**Work function and mean nearest-neighbour distance of films with (111) faces**

The table below lists the work function and mean nearest-neighbour distance of 12 films with (111) faces, calculated with PBE in GPAW.

```
crystal        crystal structure                     film  work function (eV)  mean nearest-neighbour distance (Å)
Pt(111)                        –   9 Å, Pt at the surface                 5.7                                2.798
Au(111)                        –   7 Å, Au at the surface                 5.3                                2.902
Pd(111)                      fcc                   13.7 Å                 5.3                                2.783
Cu3Pt(111)            Cu3Au type                    6.5 Å                 5.1                                2.606
NiCu2(111)              fluorite                    9.5 Å                 5.1                                2.350
Ti2Ta(111)                     –  14 Å, Ta at the surface                 5.0                                2.888
Nb9W2(111)                     –   10 Å, W at the surface                 4.2                                2.685
Ta(111)                      bcc                    9.6 Å                 3.8                                2.731
Y2In3Pd3(111)                  –  11 Å, Pd at the surface                 3.3                                2.864
V2Co3Si4(111)                  –    9 Å, V at the surface                 3.3                                2.308
TiCo2Si3(111)                  –  12 Å, Ti at the surface                 3.0                                2.318
Sr6CaY(111)                    –   14 Å, Y at the surface                 2.7                                3.969
```

Across the table, the mean nearest-neighbour distance does not follow the work function in any obvious way. The work function ranges from 2.7 eV for Sr6CaY(111) to 5.7 eV for Pt(111).